### Calculated density and mean nearest-neighbour distance of crystals of space group P3m1

This page gathers density and mean nearest-neighbour distance for 16 crystals of space group P3m1. None of these numbers are measured. They come from SevenNet-l3i5+D3(BJ) calculations run in SevenNet 0.13.0. The mean atomic mass column is not computed by the method. It is fixed by the formula of each crystal.

```
crystal,density (g/cm³),mean atomic mass (u),mean nearest-neighbour distance (Å)
BiSbTe2,7.5,146,3.05
HgCdSe2,6.7,118,2.66
In4TeSe2S,5.3,97,2.68
W3MoSe5S3,8.3,95,2.47
MgZn3Te4,5.1,91,2.66
Ga4In4Se7S,5.1,83,2.55
MgCdSe2,4.5,74,2.59
Sn2SeS3,4.8,69,2.61
Sn4SeS7,4.6,65,2.59
CdZnS2,4.5,60,2.40
MgZnSeS,3.7,50,2.39
TiSnS4,4.0,49,2.50
GeC,5.9,42,1.98
ScInO3,5.8,42,2.12
MgZn2O3,4.7,34,1.98
Al3P2N,2.7,26,2.11
```

On the whole, a larger mean nearest-neighbour distance goes with a higher mean atomic mass in this table. Expect some exceptions. The tendency does not hold for Sn2SeS3 and W3MoSe5S3. The mean nearest-neighbour distance of Sn2SeS3 is 2.61 Å and that of W3MoSe5S3 is 2.47 Å, but the mean atomic mass of Sn2SeS3 (69 u) is lower than that of W3MoSe5S3 (95 u). A further counterexample: TiSnS4 has a larger mean nearest-neighbour distance than CdZnS2 (2.50 Å and 2.40 Å), yet the mean atomic mass of TiSnS4 is lower, at 49 u against 60 u for CdZnS2.

A calculated crystal is not always one that can be made. Some of the crystals here exist only on paper, and calculations like these cannot settle the question.